Calculated lattice parameter a, bulk modulus and electron mean free path at 300 K for crystals with the bcc structure

I ran PBEsol calculations in the unnamed plane-wave code on 8 crystals with the bcc structure, and the table below collects their lattice parameter a, bulk modulus and electron mean free path at 300 K.

\begin{tabular}{lrrr}
\hline
crystal & a (Å) & bulk modulus (GPa) & electron mean free path at 300 K (nm) \\
\hline
Rb & 5.56 & 2.98 & 19.1 \\
K & 5.22 & 3.73 & 37.6 \\
Na & 4.17 & 7.94 & 39.0 \\
Ba & 4.88 & 9.27 & 9.4 \\
Li & 3.44 & 13.71 & 11.5 \\
Ta & 3.28 & 207.87 & 3.7 \\
Mo & 3.13 & 279.42 & 12.7 \\
W & 3.15 & 322.63 & 17.1 \\
\hline
\end{tabular}

On the whole, a higher bulk modulus mostly comes with a smaller lattice parameter a here. Compare Ba with Na: Ba has the higher bulk modulus (9.27 GPa versus 7.94 GPa), but a lattice parameter a (4.88 Å) that is larger than that of Na (4.17 Å). The highest bulk modulus in the table belongs to W, at 322.63 GPa, and the lowest to Rb, at 2.98 GPa.